Calculated band gap, ionisation energy, electron affinity and mean nearest-neighbour distance for films with (110) faces that contain chlorine

We calculated band gap, ionisation energy, electron affinity and mean nearest-neighbour distance for 10 films with (110) faces that contain chlorine. The runs used PBE in GPAW. Results are in the table.

```
crystal        crystal structure                     film  band gap (eV)  ionisation energy (eV)  electron affinity (eV)  mean nearest-neighbour distance (Å)
CuCl(110)            zinc blende                    7.7 Å            1.7                    5.28                     3.6                                 2.23
Pb2ClOF(110)                Cmme                    5.3 Å            3.0                    5.48                     2.5                                 2.32
Na2ClF(110)               P4/mmm                   13.3 Å            5.0                    6.70                     1.7                                 2.50
NaCl(110)              rock salt                    4.0 Å            4.5                    6.55                     2.0                                 2.65
Li5I3Cl2(110)                  –  11 Å, Cl at the surface            2.9                    4.75                     1.8                                 2.67
CsKSnCl6(110)              F-43m                    3.7 Å            3.0                    7.06                     4.1                                 2.67
CsRbClF(110)                P4mm                   12.6 Å            4.6                    5.79                     1.2                                 2.86
K6BrCl5(110)                P2/m                    3.9 Å            3.7                    5.53                     1.8                                 2.91
RbNaICl(110)                P4mm                    9.7 Å            3.9                    5.72                     1.9                                 2.95
KCl(110)                       –    8 Å, K at the surface            4.1                    5.53                     1.4                                 3.28
```

Na2ClF(110) has the largest band gap in the table, at 5.0 eV. CuCl(110) has the smallest, at 1.7 eV. Sorting by band gap roughly sorts by ionisation energy too. A larger band gap mostly means a higher ionisation energy. KCl(110) and CsKSnCl6(110) go against this. KCl(110) has the larger band gap (4.1 eV against 3.0 eV), yet its ionisation energy is lower: 5.53 eV against 7.06 eV.